### Results: volume per atom, density and band gap for crystals that contain beryllium

For 19 crystals that contain beryllium I calculated the volume per atom, density and band gap with PBEsol, using the unnamed code. The results are in the table. Mean atomic mass is taken from the formula and is not an output of the runs.

```
crystal,mean atomic mass (u),volume per atom (Å³),density (g/cm³),band gap (eV)
Be3Al (P-6m2),14,10.80,2.08,0.0
MgBeC (half-Heusler),15,9.88,2.54,0.9
TiBe3 (R-3m),19,10.02,3.10,0.0
BeO (rock salt),13,5.93,3.50,8.3
BeCuS2 (P-4m2),34,15.39,3.69,0.0
BeSnP2 (I-42d),47,19.52,4.03,0.8
ZnBeGeSnP4 (I-4),49,19.59,4.13,1.0
BeSiAs2 (R3m),47,18.72,4.15,0.0
Be3Sn (P-6m2),36,14.08,4.30,0.0
Be3In (P-6m2),35,13.24,4.45,0.0
BeCd3S4 (I-42m),59,21.48,4.58,1.6
MgBe3Te4 (P-43m),70,24.71,4.72,2.0
Zn3BeSe4 (P-43m),65,20.88,5.18,1.9
Zn2BeTeSe2 (P3m1),71,22.21,5.30,1.3
BeCdTeSe (Pmm2),82,24.74,5.50,1.0
BePbP2 (R3m),70,20.74,5.57,0.0
BeSnSb2 (I-42d),93,27.55,5.59,0.0
BeAu (P2_13),103,12.64,13.53,0.0
Ta2Be (I4/mcm),124,14.45,14.20,0.0
```

Of all entries, BeSnSb2 comes out with the largest volume per atom (27.55 Å³). The smallest volume per atom is that of BeO, at 5.93 Å³. On the whole, the volume per atom is larger where the mean atomic mass is higher.

An exception is BeAu: its mean atomic mass is higher than that of ZnBeGeSnP4 (103 u against 49 u), yet its volume per atom is smaller (12.64 Å³ against 19.59 Å³). Averaged over the 3 crystals that contain tellurium, the volume per atom is 23.89 Å³. For the rest it is 15.93 Å³.